## Computed minimum direct gaps for a set of crystals of space group I4_1/amd that contain oxygen

Below we give the minimum direct gaps for 11 crystals of space group I4_1/amd that contain oxygen, as calculated with mBJ in VASP 6.6.1. A preceding relaxation with PBE provides the crystal structures used here. The mean atomic mass does not come from the calculations but follows directly from the formula.

```
crystal  mean atomic mass (u)  minimum direct gap (eV)
Cu2PbO2                  73.3                     1.02
SrCu2O2                  49.3                     2.06
CaCrO4                   26.0                     2.93
SnO2                     50.2                     3.14
TiO2                     26.6                     3.41
SnSiO4                   35.1                     3.57
ZrO2                     41.1                     5.03
ZrSiO4                   30.6                     5.66
HfO2                     70.2                     6.31
NaLuO2                   57.5                     6.95
HfSiO4                   45.1                     7.29
```

We find no clear trend linking the minimum direct gap to the mean atomic mass across these crystals. With 7.29 eV, HfSiO4 reaches the largest minimum direct gap of the set. Cu2PbO2 marks the other end with 1.02 eV.